The table listed the formation energies of 14 crystals that contain aluminium, calculated with HSE06 in VASP. The mean atomic mass came from the formula alone and needed no calculation.

\begin{tabular}{lrr}
\hline
crystal & formation energy (eV/atom) & mean atomic mass (u) \\
\hline
NbAlO4 (P2\_12\_12) & -2.9065 & 30.6 \\
Al4GaAsP4 (Cm) & -0.6652 & 37.6 \\
BaCaAlRuO6 (F-43m) & -2.3746 & 40.1 \\
Ba2Al3InO8 (P3) & -2.8553 & 42.7 \\
ZrAl2PbO6 (R32) & -2.6532 & 44.8 \\
Zn2AlAgS4 (I-42m) & -0.9078 & 49.2 \\
LaAlAg2O4 (C2/m) & -1.9867 & 55.7 \\
Al3GaIn6P10 (C2) & -0.4458 & 57.5 \\
AlGaTeS2 (Imm2) & -0.8384 & 57.7 \\
AlGa3Te2Se2S2 (P1) & -0.7280 & 71.3 \\
Mg2ZnAl3Sb3Te3 (Cm) & -0.5521 & 78.6 \\
ZnAlSbTe (R3m) & -0.4383 & 85.4 \\
AlGaCu2Te4 (I-4) & -0.4703 & 91.8 \\
AlAgHg2Te4 (I-42m) & -0.3886 & 130.8 \\
\hline
\end{tabular}

The highest formation energy was calculated for AlAgHg2Te4, at -0.3886 eV/atom, and the lowest formation energy for NbAlO4, at -2.9065 eV/atom. The table showed a tendency for crystals of higher mean atomic mass to have a higher formation energy. The tendency did not hold for LaAlAg2O4 and Al4GaAsP4. With a higher mean atomic mass (55.7 u against 37.6 u), LaAlAg2O4 nevertheless had the lower formation energy of the two (-1.9867 eV/atom against -0.6652 eV/atom). Divided into the 5 crystals that contain oxygen and the remaining ones, the table gave mean values of formation energy of -2.5553 eV/atom and -0.6038 eV/atom.